**Crystals with the rutile structure: lattice parameter a and maximum zone-centre phonon frequency without LO shift**

For each of 6 crystals with the rutile structure, the table shows the lattice parameter a and maximum zone-centre phonon frequency without LO shift. These figures were computed with vdW-DF-C09, using SIESTA 5.4.2.

```
crystal,a (Å),"max. phonon at Γ, no LO shift (cm⁻¹)"
MnBr2,6.2470,202.55
GeO2,4.4541,809.99
SrBr2,6.8498,168.03
CrBr2,6.1855,220.73
IrO2,4.4756,764.80
FeBr2,6.0838,212.46
```

Where the lattice parameter a is larger, the maximum zone-centre phonon frequency without LO shift is mostly lower. Compare CrBr2 with FeBr2. With 6.1855 Å against 6.0838 Å, CrBr2 has the larger lattice parameter a. Its maximum zone-centre phonon frequency without LO shift, however, is higher, at 220.73 cm⁻¹ against 212.46 cm⁻¹.